We calculated the maximum atomic spin moment and density of states near the Fermi level of 10 crystals of space group P6_3/mmc with PBE, using FLEUR, and list them in the table. The geometries were taken from an earlier relaxation with PBEsol, a method different from the one used here. The mean atomic mass listed here follows from the formula and is not an outcome of the calculations.

\begin{tabular}{lrrr}
\hline
crystal & max. spin moment of an atom (μB) & mean atomic mass (u) & DOS within 0.2 eV of the Fermi level (states/eV per atom) \\
\hline
NiAuO2 & 0.805 & 71.9 & 0.490 \\
MnCoGe & 2.446 & 62.2 & 0.751 \\
Nb2VC & 1.310 & 62.2 & 0.837 \\
Co & 1.673 & 58.9 & 0.884 \\
MnAs & 3.104 & 64.9 & 0.958 \\
Zr2VC & 1.142 & 61.4 & 0.982 \\
KSmO2 & 5.048 & 55.4 & 1.297 \\
Co3Ru & 0.970 & 69.5 & 1.313 \\
NiPd3 & 0.922 & 94.5 & 1.858 \\
Ni3Pd & 0.725 & 70.6 & 1.926 \\
\hline
\end{tabular}

At 5.048 μB, the maximum atomic spin moment of KSmO2 is the largest in the table. At the other end stands Ni3Pd, whose maximum atomic spin moment of 0.725 μB is the smallest. Crystals with a higher mean atomic mass tend to have a smaller maximum atomic spin moment. One exception is MnAs, which has a higher mean atomic mass than Zr2VC (64.9 u against 61.4 u) but a larger maximum atomic spin moment (3.104 μB against 1.142 μB). If we separate the 3 crystals that contain nickel from the rest, their mean maximum atomic spin moment is 0.817 μB, compared with 2.242 μB for the rest.